**Computed minimum optical phonon frequency, maximum zone-centre phonon frequency without LO shift and volume per atom across crystals of space group P4/nmm**

Here are calculated values for 10 crystals of space group P4/nmm, covering minimum optical phonon frequency, maximum zone-centre phonon frequency without LO shift and volume per atom, obtained with MACE-MPA-0 using MACE.

```
crystal   min. optical phonon at Γ (cm⁻¹)  max. phonon at Γ, no LO shift (cm⁻¹)  volume per atom (Å³)
TiAg                                85.10                                281.14                 17.26
AgPt                                70.94                                154.73                 16.62
FeAgAs                              68.10                                223.52                 15.43
TaMoN                               63.83                                380.34                 12.25
SmAuSi                              60.35                                243.84                 21.89
LaPdBiSb                            14.73                                133.35                 27.03
MnCdBi2                            -38.44                                136.69                 25.08
LaSbSe2O                           -51.81                                439.91                 24.27
HfMoN2                             -62.98                                538.67                 11.24
YAlN2                             -320.75                                796.99                 12.22
```

There is a general tendency for the volume per atom to be smaller where the maximum zone-centre phonon frequency without LO shift is higher, with some exceptions. The trend breaks for LaSbSe2O relative to FeAgAs, where a higher maximum zone-centre phonon frequency without LO shift (439.91 cm⁻¹ rather than 223.52 cm⁻¹) comes with a volume per atom that is larger, namely 24.27 Å³ rather than 15.43 Å³.

Where the phonon frequencies in this table come out negative, they stand for imaginary modes. That tells you the structure is not stable in this form.